For 13 crystals that contain hafnium, the formation energy, longitudinal speed of sound and transverse speed of sound below were calculated with PBEsol in the unnamed code. The mean atomic mass needs no calculation of the crystal. The formula gives it.

```
crystal      structure  mean atomic mass (u)  formation energy (eV/atom)  longitudinal speed of sound (km/s)  transverse speed of sound (km/s)
Zr2HfSi3N8          P1                    40                      -1.214                               6.701                             3.572
Li5HfAs2N       P4/mmm                    42                      -0.782                               5.325                             3.240
ZrHf2Si3N8          P1                    46                      -1.223                               6.224                             3.321
Hf2SiSnO8         Immm                    53                      -2.791                               6.736                             3.577
HfTi2NiSi4          Pm                    56                      -0.596                               5.803                             3.037
ZrHfTi2N2         Amm2                    66                      -1.399                               6.696                             3.768
ZrHf2TiC2N2     P4/mmm                    69                      -1.452                               7.251                             4.445
HfTaNb2C4        I-4m2                    74                      -0.751                               7.448                             4.519
Hf3VN4            Pmmm                    80                      -1.656                               6.255                             3.615
ZrHf2WN4          P3m1                    86                      -1.389                               6.078                             3.291
Hf2WC3          I4/mmm                    96                      -0.621                               6.321                             3.785
HfMoSi            Fmmm                   101                      -0.545                               5.683                             3.261
Hf3TaSiGe         Aem2                   136                      -0.695                               4.937                             2.948
```

The highest longitudinal speed of sound belongs to HfTaNb2C4, at 7.448 km/s, and the lowest longitudinal speed of sound to Hf3TaSiGe, at 4.937 km/s. As a tendency, the longitudinal speed of sound is higher where the transverse speed of sound is higher. Compare Hf2WC3 and Hf2SiSnO8: Hf2WC3 has the higher transverse speed of sound (3.785 km/s, 3.577 km/s), but the lower longitudinal speed of sound (6.321 km/s, 6.736 km/s).